### Density of states near the Fermi level and change in volume per atom for a set of point defects in crystals that contain copper

Below are the density of states near the Fermi level and change in volume per atom of 7 point defects in crystals that contain copper. The values are results of optB88-vdW calculations carried out with SIESTA.

| crystal | crystal structure | defect | DOS within 0.4 eV of the Fermi level (states/eV per atom) | change in volume (%) |
|---|---|---|---|---|
| CuS2 | Pa-3 | 12.5% Se | 0.6 | 2.8 |
| CuAu7 | Fm-3m | 14.3% Ni | 0.5 | -5.5 |
| CuAu2Sn3 | P-3m1 | 16.7% Sb | 0.4 | 0.8 |
| LiIn2Cu3 | P-3m1 | 16.7% Ag | 0.4 | 3.5 |
| AlInCu | Amm2 | 8.33% Hg | 0.3 | -0.5 |
| CuAg2Sn | P2_1/m | 25% Pb, −1.2% biaxial strain in the (001) plane | 0.3 | 13.7 |
| Sr2CuBr2O2 | I4/mmm | S-doped, cell of 35 atoms | 0.2 | -1.4 |

Comparing the density of states near the Fermi level with the change in volume per atom for these crystals gives no clear relation. Of all crystals in the table, CuAg2Sn with 25% Pb has the largest change in volume per atom, at 13.7 %. CuAu7 with 14.3% Ni has the smallest, at -5.5 %.